The maximum gap near the Fermi level and maximum atomic spin moment of point defects in crystals that contain oxygen, as calculated

The table below gives the maximum gap near the Fermi level and maximum atomic spin moment of 7 point defects in crystals that contain oxygen, as calculated with LDA in CP2K. Structural relaxation had been carried out beforehand with PBE+D3(BJ).

| crystal | crystal structure | defect | max. gap near the Fermi level (eV) | max. spin moment of an atom (μB) |
|---|---|---|---|---|
| CdH2O2 | P-3m1 | 25% Ag | 0.38 | 0.4 |
| NaBH8O7 | P-1 | H vacancy (site 2 of 8), cell of 33 atoms | 3.31 | 0.6 |
| CrO3 | Ama2 | 12.5% V | 1.40 | 0.7 |
| HgO | Pnma | N-doped, cell of 32 atoms | 0.43 | 0.8 |
| V2O5 | Pmmn | 10% N | 0.42 | 0.8 |
| Ge2CO2 | I-4m2 | N-doped, −0.5% biaxial strain in the (001) plane, cell of 25 atoms | 0.78 | 0.9 |
| AlInO3 | R3m | 16.7% N | 0.78 | 0.9 |

Of all crystals listed, the H vacancy in NaBH8O7 has the largest maximum gap near the Fermi level, at 3.31 eV, and CdH2O2 with 25% Ag the smallest, at 0.38 eV. No clear tendency is found when the maximum gap near the Fermi level is compared with the maximum atomic spin moment in this set.